Listed below are the maximum atomic spin moment and density of states near the Fermi level of 9 films that contain titanium, each computed at the r2SCAN level with the unnamed code. Structural relaxation had been carried out beforehand with PBEsol, and those structures were used without change.

| crystal | crystal structure | film | max. spin moment of an atom (μB) | DOS within 0.2 eV of the Fermi level (states/eV per atom) |
|---|---|---|---|---|
| TiAu(110) | Pmma | 4.9 Å | 0.90 | 1.0 |
| Ti3Sn(110) | Fm-3m | 6.9 Å | 1.43 | 0.8 |
| TiAlCo(001) | – | 8 Å, Ti at the surface | 1.10 | 0.7 |
| TiCr2S4(001) | C2/m | 15.8 Å | 2.71 | 0.6 |
| TiMnSb2(11-20) | – | 8 Å, Ti at the surface | 3.43 | 0.6 |
| Zr2Ti2VN5(010) | Imm2 | 6.5 Å | 1.37 | 0.5 |
| Ti3CrN4(010) | C2/m | 4.4 Å | 2.00 | 0.4 |
| Ti3CrCN3(010) | Cm | 7.5 Å | 1.98 | 0.4 |
| Ti3O5(001) | Cmcm | 9.9 Å | 0.31 | 0.3 |

The density of states near the Fermi level and the maximum atomic spin moment did not show any consistent trend with respect to each other in this set. The density of states near the Fermi level was highest for TiAu(110) (1.0 states/eV per atom) and lowest for Ti3O5(001) (0.3 states/eV per atom).